Maximum atomic spin moment and gap between filled and empty levels across point defects in crystals that contain nitrogen

Using GPAW 26.7.0 with PBEsol, the maximum atomic spin moment and gap between filled and empty levels were calculated for 9 point defects in crystals that contain nitrogen, and the results are collected below.

```
crystal     crystal structure                                                                defect  max. spin moment of an atom (μB)  gap between filled and empty levels (eV)
SiN2                     Pa-3                                            Se-doped, cell of 24 atoms                              0.20                                     0.163
Hf3Si3N8                   R3                            N vacancy (next to 1 Si), cell of 27 atoms                              0.19                                     0.374
Mg4TiN4                 P-43m                                                                 25% C                              0.22                                     0.000
Al5InN6                  P3m1                                                               5.56% C                              0.16                                     0.000
Sr2ZnN2                I4/mmm                                            Al-doped, cell of 25 atoms                              0.04                                     0.000
BN                     Cmc2_1  N vacancy, −3% biaxial strain in the (10-10) plane, cell of 31 atoms                              0.09                                     0.487
Si3N4                    P31c                            middle pair of C dopants, cell of 28 atoms                              0.23                                     0.218
SiGe2Sn3N8                 Pm                                                               12.5% C                              0.23                                     0.000
AlN                  wurtzite                                                               4.17% C                              0.17                                     0.312
```

Within this set, the gap between filled and empty levels shows no consistent dependence on the maximum atomic spin moment.